For 7 point defects in crystals that contain germanium, defect formation energy and gap between filled and empty levels were calculated with PBE, using GPAW 26.7.0. The results are tabulated below.

```
crystal	crystal structure	defect	defect formation energy (eV)	gap between filled and empty levels (eV)
SiGe2SnO8	Pmmm	O vacancy (next to 1 Si), cell of 35 atoms	3.383	1.455
Si4GeSn	Imm2	Sn-on-Ge antisite, cell of 30 atoms	0.324	0.330
Si2Ge3Sn	Imm2	Si-on-Sn antisite, cell of 30 atoms	-0.215	0.134
Si8Ge7Sn	R3m	Sn-on-Si antisite (site 5 of 8), cell of 48 atoms	0.333	0.125
Si8Ge3Sn	P3m1	Ge vacancy (site 3 of 3), cell of 35 atoms	3.070	0.000
Si5Ge6Sn	Pm	Ge vacancy (site 5 of 6), cell of 23 atoms	3.179	0.000
GaAuGeTe4	I-4	Te-on-Au antisite, cell of 35 atoms	1.760	0.000
```

Within these crystals, gap between filled and empty levels says little about defect formation energy.

The defects are treated as neutral, with energies for atom exchange against the pure elements.